I ran PBE calculations in CP2K 2026.2 for 6 crystals that contain aluminium, and the table gives the resulting formation energy and band gap. The mean atomic mass is not a result of the calculations. It follows directly from the formula.

```
crystal,structure,formation energy (eV/atom),mean atomic mass (u),band gap (eV)
AlCdNiCu,F-43m,0.0438,65.41,0.000
Al3In2SbAs4,R3m,-0.3131,73.20,0.151
Ca4AlBi,P4mm,-0.3959,66.05,0.000
AlGaO3,R32,-2.3755,28.94,3.628
AlCo,WC type,-0.3056,42.96,0.000
BaZrAl2O6,P4/mmm,-2.8487,37.85,1.686
```

Crystals with a larger band gap tend to have a lower formation energy, although the trend is not strict. This does not hold for Al3In2SbAs4 and Ca4AlBi. Although the band gap of Al3In2SbAs4 is larger (0.151 eV compared with 0.000 eV), its formation energy is higher (−0.3131 eV/atom compared with −0.3959 eV/atom). Band gaps calculated with PBE are usually smaller than measured ones.